### Data on density, volume per atom, minimum optical phonon frequency and Young's modulus for crystals of three elements

For 10 crystals of three elements, the table reports density, volume per atom, minimum optical phonon frequency and Young's modulus. All entries come from PBE+D3(BJ) calculations run in CP2K.

```
crystal  structure  density (g/cm³)  volume per atom (Å³)  min. optical phonon at Γ (cm⁻¹)  Young's modulus (GPa)
Au2IBr        Amm2              8.9                28.173                               46                   25.4
GaCuBr4       P2/m              5.0                24.934                             -132                   29.2
KBiO2         R-3m              6.6                17.705                               61                  101.5
Al2AsP      Pmn2_1              3.1                21.510                               89                  114.1
Al2PN       Pmn2_1              2.8                14.507                               94                  152.6
RbBiO2        R-3m              7.1                18.971                               38                   96.9
SnPbI4        P2/m              5.5                41.913                               34                   18.7
LaAlTe3       P3m1              5.2                35.035                               30                   37.6
TlSbO2        P4mm              7.8                19.064                               79                   56.1
K2BaS2       P-3m1              2.9                32.505                               84                   36.3
```

Among all entries, Al2PN shows the highest Young's modulus (152.6 GPa) and SnPbI4 the lowest (18.7 GPa). Across the table, volume per atom mostly falls as Young's modulus increases, so a higher Young's modulus tends to mean a smaller volume per atom. Consider Al2AsP and RbBiO2. Although the Young's modulus of Al2AsP is higher (114.1 GPa against 96.9 GPa), its volume per atom is larger: 21.510 Å³ against 18.971 Å³. Crystals that contain aluminium, 3 in all, reach a mean Young's modulus of 101.4 GPa. The remaining ones come to 52.0 GPa. Phonon frequencies below zero in the table are imaginary frequencies. Their presence means the structure cannot be stable as it stands.